Outward shift of the neighbours and maximum shift of a host atom of point defects in crystals that contain gallium

The table lists outward shift of the neighbours and maximum shift of a host atom for 11 point defects in crystals that contain gallium. All values were calculated with PET-OMat-S+D3(BJ) in UPET.

\begin{tabular}{lrrrr}
\hline
crystal & crystal structure & defect & mean outward shift of neighbours (Å) & max. shift of a host atom (Å) \\
\hline
Ga3InSe2S2 & P3m1 & Ga vacancy (next to 1 Ga and 3 Se), cell of 31 atoms & 0.17 & 1.257 \\
GaInSe2 & P3m1 & Ga vacancy (site 2 of 2), cell of 31 atoms & -0.58 & 1.209 \\
CsGaS2 & C2/c & Ga vacancy, cell of 31 atoms & -0.13 & 0.987 \\
Ga2CdSe4 & I-4 & Cd vacancy, +3\% biaxial strain in the (001) plane, cell of 34 atoms & -0.30 & 0.349 \\
AlGa3In4N8 & P-4 & N vacancy (next to 1 Al, 2 Ga and 1 In), cell of 31 atoms & 0.00 & 0.305 \\
KGa3 & I-4m2 & K vacancy (16-fold site), cell of 23 atoms & -0.06 & 0.263 \\
Al4GaP5 & R3m & P vacancy (site 3 of 5), cell of 29 atoms & -0.18 & 0.197 \\
GaInAsP & P3m1 & Ga-on-In antisite, cell of 36 atoms & -0.14 & 0.143 \\
GaInAs2 & P3m1 & As-on-In antisite (site 2 of 2), cell of 32 atoms & -0.03 & 0.082 \\
Ga2TeS2 & I4\_1md & Ga-on-Te antisite, cell of 30 atoms & -0.05 & 0.067 \\
Al5GaN6 & P3m1 & Al-on-Ga antisite, cell of 48 atoms & -0.05 & 0.063 \\
\hline
\end{tabular}

Maximum shift of a host atom ranges from 0.063 Å for the Al-on-Ga antisite in Al5GaN6 up to 1.257 Å for the Ga vacancy in Ga3InSe2S2. Maximum shift of a host atom does not follow outward shift of the neighbours in any clear way here. Averaged over the 3 crystals that contain selenium, the maximum shift of a host atom is 0.938 Å. The remaining crystals average 0.263 Å.